The values of surface energy and mean nearest-neighbour distance shown here for 9 films that contain carbon were obtained from calculations with SevenNet-0, run in SevenNet.

```
crystal         crystal structure   film  surface energy (J/m²)  mean nearest-neighbour distance (Å)
Si3SnC2(11-20)               P3m1  3.5 Å                    0.4                               1.9282
Mg3NiC4(010)                 Immm  8.6 Å                    0.9                               1.7339
VC(001)                 rock salt  4.1 Å                    1.5                               1.9749
Hf2CO(10-10)                 R-3m  4.7 Å                    1.8                               2.1066
TiMoC(100)                  I-4m2  8.5 Å                    2.0                               2.0538
Nb2CN(11-20)                 R-3m  4.7 Å                    2.1                               2.1485
Hf4CN3(010)                  C2/m  4.8 Å                    2.6                               2.2049
Hf3C2N(001)                  Immm  4.8 Å                    3.5                               2.2678
ScHf2C3(10-10)              P-3m1  5.7 Å                    3.5                               2.1810
```

The mean nearest-neighbour distance ranges from 1.7339 Å for Mg3NiC4(010) to 2.2678 Å for Hf3C2N(001). On the whole, mean nearest-neighbour distance and surface energy rise together in this table: where the mean nearest-neighbour distance is larger, the surface energy is mostly higher too. A departure from this pattern is seen for Si3SnC2(11-20) and Mg3NiC4(010). Their mean nearest-neighbour distances are 1.9282 Å and 1.7339 Å, so Si3SnC2(11-20) has the larger mean nearest-neighbour distance, but the surface energies are 0.4 J/m² and 0.9 J/m², so the surface energy of Si3SnC2(11-20) is lower.